Computed volume per atom, Debye temperature and elastic constant C44 for crystals that contain bismuth

The table below lists the calculated volume per atom, Debye temperature and elastic constant C44 of 6 crystals that contain bismuth. All values were obtained with PET-OMat-S in UPET 0.3.1.

```
crystal                   volume per atom (Å³)  elastic Debye temperature (K)  C44 (GPa)
GaIn3Bi4 (P-43m)                         38.80                         137.15         18
ThBi (CsCl type)                         30.68                         144.00         26
SrLaBi (I4/mmm)                          37.13                         172.53         21
Nb3Bi (Pm-3n)                            19.65                         237.48         29
TiCoBi (half-Heusler)                    18.29                         311.22         47
KBiO3 (cubic perovskite)                 15.79                         426.56         48
```

Ordering the table by volume per atom gives the sequence of crystals obtained by ordering it by elastic constant C44, turned around. The volume per atom ranges from 15.79 Å³ for KBiO3 up to 38.80 Å³ for GaIn3Bi4.